### Crystals of space group Amm2 and their calculated maximum zone-centre phonon frequency without LO shift, mean nearest-neighbour distance and density

The following table presents calculated values of the maximum zone-centre phonon frequency without LO shift, mean nearest-neighbour distance and density for 14 crystals of space group Amm2. The calculations were performed in UPET with PET-MAD-S 1.6.

```
crystal     max. phonon at Γ, no LO shift (cm⁻¹)  mean nearest-neighbour distance (Å)  density (g/cm³)
In3TlAs3P                                    287                               2.6188            5.908
TaNbMoP3                                     412                               2.4954            8.348
Sc2Al3InN6                                   744                               2.0406            5.058
TaWMoN3                                      542                               2.1771           13.470
ZrPN3                                       1090                               1.7356            3.741
Y2Mg3Ag5                                     298                               2.7502            5.940
Y2Mg3Zn5                                     316                               2.6661            4.706
Cu3SeC                                       583                               2.1084            7.423
GeSn4C3                                      574                               2.2525            6.406
NaLiB2Br8                                    602                               2.1485            2.967
W2SiGe3                                      338                               2.6458           11.637
Nb3V2CN4                                     639                               2.1609            7.358
Ta2MoCN2                                     732                               2.0589           12.071
TaWSi2Ge2                                    332                               2.6678           10.672
```

The highest maximum zone-centre phonon frequency without LO shift in the table belongs to ZrPN3, at 1090 cm⁻¹, while the lowest is that of In3TlAs3P, at 287 cm⁻¹. On the whole, the maximum zone-centre phonon frequency without LO shift is lower where the mean nearest-neighbour distance is larger. TaWSi2Ge2 departs from this tendency: its mean nearest-neighbour distance is larger than that of In3TlAs3P (2.6678 Å against 2.6188 Å), yet its maximum zone-centre phonon frequency without LO shift is higher (332 cm⁻¹ against 287 cm⁻¹). It should be borne in mind that these calculations cannot show whether every crystal considered here can be made. Some are known only as hypothetical structures.